# Crystals of four elements, calculated effective electron mass and minimum direct gap

For 13 crystals of four elements, the effective electron mass and minimum direct gap were calculated with PBEsol+U in SIESTA and are given in the table. Structures had been relaxed with PBE before these calculations.

| crystal | electron mass (mₑ) | minimum direct gap (eV) |
|---|---|---|
| Ba2SrZr3O9 (Pmm2) | 0.50 | 3.34 |
| ZrHfTi2O8 (P2) | 0.74 | 3.10 |
| Ti2SnPb3O9 (P4mm) | 0.49 | 2.22 |
| AlInCu2O4 (P2/m) | 0.47 | 1.17 |
| KSn2BiO6 (C2/m) | 0.37 | 1.92 |
| InAgW2O8 (I-4) | 0.74 | 0.74 |
| ZrHf2SnO8 (Pmm2) | 0.43 | 2.26 |
| LaTiBiO6 (P312) | 0.58 | 1.78 |
| Ba2SrHf3O9 (P4/mmm) | 0.46 | 3.74 |
| KTi2BiO6 (C2/m) | 1.18 | 2.84 |
| ZrTiGe2O6 (I4mm) | 0.44 | 2.73 |
| Li8SiGeO8 (Amm2) | 0.62 | 4.32 |
| Li2H2SO (Pm) | 0.51 | 3.38 |

- Knowing the effective electron mass of a crystal in this table says little about its minimum direct gap.
- The 3 crystals that contain tin have a mean effective electron mass of 0.43 mₑ, the others one of 0.62 mₑ.
- The largest effective electron mass in the table belongs to KTi2BiO6 (1.18 mₑ), the smallest to KSn2BiO6 (0.37 mₑ).

Calculations of this kind do not show whether all of these crystals can be made. Some exist only on paper.